# Crystals of three elements: computed volume per atom and density of states near the Fermi level

This memo covers 13 crystals of three elements. For each one the table gives volume per atom and density of states near the Fermi level, as calculated with PBEsol in VASP.

| crystal | volume per atom (Å³) | DOS within 0.2 eV of the Fermi level (states/eV per atom) |
|---|---|---|
| BaBiO3 (cubic perovskite) | 16.6 | 0.16 |
| Cu2AgSn (Amm2) | 15.4 | 0.26 |
| Ag3Au3Sn2 (P-6m2) | 18.3 | 0.26 |
| La2PtO4 (I4/mmm) | 14.6 | 0.28 |
| Zr2Ta3C5 (I4/mmm) | 11.6 | 0.30 |
| Ti3Al4Mo3 (Amm2) | 15.5 | 0.43 |
| GaCuTe2 (P4/mmm) | 21.9 | 0.46 |
| Al2CoAg (Heusler) | 13.5 | 0.57 |
| Ni3Au3Sn2 (P-6m2) | 15.7 | 0.58 |
| La2InRh2 (P4/mbm) | 22.5 | 0.61 |
| Zr2Hf2N3 (R3m) | 13.2 | 0.64 |
| ErIn5Rh (P4/mmm) | 22.2 | 1.46 |
| Nb6InSn (Pm-3) | 18.2 | 1.47 |

There is no obvious pattern connecting density of states near the Fermi level with volume per atom in the table. The 3 crystals that contain indium have a mean density of states near the Fermi level of 1.18 states/eV per atom, against 0.39 states/eV per atom for the rest.